Calculated values of volume per atom and density follow for 13 crystals that contain nitrogen. Method: revPBE+D4. Program: VASP. The column of mean atomic mass needs no calculation, only the formula.

<table>
<tr><th>crystal</th><th>structure</th><th>volume per atom (Å³)</th><th>density (g/cm³)</th><th>mean atomic mass (u)</th></tr>
<tr><td>BN</td><td>zinc blende</td><td>5.8</td><td>3.55</td><td>12.41</td></tr>
<tr><td>BN</td><td>P6_3/mmc</td><td>8.3</td><td>2.50</td><td>12.41</td></tr>
<tr><td>AlN</td><td>zinc blende</td><td>10.3</td><td>3.32</td><td>20.49</td></tr>
<tr><td>BN</td><td>R3m</td><td>8.2</td><td>2.50</td><td>12.41</td></tr>
<tr><td>AlN</td><td>wurtzite</td><td>10.2</td><td>3.33</td><td>20.49</td></tr>
<tr><td>BN</td><td>wurtzite</td><td>5.8</td><td>3.54</td><td>12.41</td></tr>
<tr><td>Ta2N</td><td>CdI2 type</td><td>13.4</td><td>15.52</td><td>125.30</td></tr>
<tr><td>GaN</td><td>wurtzite</td><td>11.2</td><td>6.20</td><td>41.87</td></tr>
<tr><td>GaN</td><td>rock salt</td><td>9.3</td><td>7.51</td><td>41.87</td></tr>
<tr><td>AlN</td><td>rock salt</td><td>8.1</td><td>4.22</td><td>20.49</td></tr>
<tr><td>TaN</td><td>rock salt</td><td>10.6</td><td>15.31</td><td>97.48</td></tr>
<tr><td>GaN</td><td>zinc blende</td><td>11.2</td><td>6.21</td><td>41.87</td></tr>
<tr><td>TaN</td><td>NiAs type</td><td>10.7</td><td>15.10</td><td>97.48</td></tr>
</table>

On the whole, the volume per atom is larger where the mean atomic mass is higher. TaN (rock salt) and GaN (wurtzite) are an exception. The mean atomic mass of TaN (rock salt), 97.48 u, exceeds that of GaN (wurtzite), 41.87 u, yet the volume per atom of TaN (rock salt) is smaller: 10.6 Å³ against 11.2 Å³. The volume per atom increases step by step in BN (wurtzite) 5.8 Å³, AlN (wurtzite) 10.2 Å³, GaN (wurtzite) 11.2 Å³, a series in which one element descends one group. Among the crystals, the 4 that contain boron average 7.0 Å³ in volume per atom. The others average 10.6 Å³.